### Volume per atom and formation energy across crystals of space group P3m1 that contain carbon

The table collects LDA results from GPAW 26.7.0 for the volume per atom and formation energy of 15 crystals of space group P3m1 that contain carbon. Volumes from LDA usually fall slightly below measured values, so the resulting densities are slightly too high.

```
crystal      volume per atom (Å³)  formation energy (eV/atom)
Hf2GeSnC2                   17.72                       0.159
Si4Ge3Pb2C3                 17.32                       0.537
TiSi7C8                     10.48                      -0.202
TaNbCrC3                     9.90                      -0.374
Ta2GeSnC2                   16.37                       0.394
NbW2C2N                     10.21                      -0.634
GePb6C5                     19.57                       1.328
Si6GeC5                     11.54                      -0.046
WMoGeC                      12.50                      -0.018
Ge7C                        19.60                       0.351
HfSi7C8                     10.79                      -0.168
SnPbSeC                     23.78                       0.568
ZrSi7C8                     10.80                      -0.160
Si3Ge2PbC2                  15.93                       0.266
SnGeSiC                     16.59                       0.233
```

SnPbSeC has the largest volume per atom in the table (23.78 Å³), and TaNbCrC3 has the smallest volume per atom (9.90 Å³). The formation energy mostly increases along with the volume per atom: a larger volume per atom usually comes with a higher formation energy. Hf2GeSnC2 departs from this trend: its volume per atom is larger than that of Ta2GeSnC2 (17.72 Å³ against 16.37 Å³), yet its formation energy is lower (0.159 eV/atom against 0.394 eV/atom). Ge7C also departs from the trend. It has the larger volume per atom (19.60 Å³ against 17.32 Å³ for Si4Ge3Pb2C3), yet its formation energy is lower (0.351 eV/atom against 0.537 eV/atom). Averaged over the 4 crystals that contain lead, the volume per atom is 19.15 Å³, compared with 13.32 Å³ for the rest. GePb6C5 and Ge7C have nearly the same volume per atom (19.57 Å³ and 19.60 Å³), but their formation energy differs clearly (1.328 eV/atom against 0.351 eV/atom).